Calculated change in volume per atom and distance to the site's neighbours for point defects in crystals that contain sulfur

This entry covers 13 point defects in crystals that contain sulfur. Their change in volume per atom and distance to the site's neighbours come from MACE-MPA-0+D3(BJ) calculations run in MACE 0.3.16.

| crystal | crystal structure | defect | change in volume (%) | mean distance to neighbours (Å) |
|---|---|---|---|---|
| WMo3Se5S3 | P3m1 | Sb-doped, cell of 36 atoms | 1.3 | 2.734 |
| Mo4Se7S | P3m1 | 25% Nb | 0.8 | 2.578 |
| MgS | P6_3mc | Se-doped, cell of 48 atoms | 0.7 | 2.538 |
| W2SeS3 | P-6m2 | 8.33% Ta | 0.6 | 2.453 |
| SnS2 | CdI2 type | Sb-doped, −1.6% biaxial strain in the (0001) plane, cell of 54 atoms | 0.2 | 2.564 |
| ZrSn2S6 | P-3m1 | Hf-doped, cell of 36 atoms | -0.1 | 2.537 |
| MoS2 | P6_3/mmc | C-doped, cell of 24 atoms | -0.5 | 2.083 |
| ZrHfTi2S8 | P2/m | 6.25% As | -0.5 | 2.658 |
| Ta3S5 | P1 | Mo-doped, cell of 32 atoms | -0.7 | 2.423 |
| WSeS | P6_3mc | Cl-doped, cell of 24 atoms | -0.7 | 2.485 |
| In2SeS | P3m1 | Al-doped, cell of 32 atoms | -1.1 | 2.514 |
| HfS2 | CdI2 type | Rh-doped, cell of 27 atoms | -2.5 | 2.442 |
| Mg3FeS8 | R-3 | 12.5% N | -4.9 | 1.683 |

The change in volume per atom ranges from -4.9 % for Mg3FeS8 with 12.5% N up to 1.3 % for Sb-doped WMo3Se5S3. Crystals with a larger change in volume per atom mostly have a larger distance to the site's neighbours as well.

It does not hold for W2SeS3 with 8.33% Ta and ZrHfTi2S8 with 6.25% As. Here the crystal with the larger change in volume per atom, W2SeS3 with 8.33% Ta (0.6 % against -0.5 %), is also the one whose distance to the site's neighbours is smaller (2.453 Å against 2.658 Å). The same break in the trend shows up for C-doped MoS2 and Al-doped In2SeS. Although C-doped MoS2 has the larger change in volume per atom of the two (-0.5 % versus -1.1 %), its distance to the site's neighbours (2.083 Å) is smaller than that of Al-doped In2SeS (2.514 Å).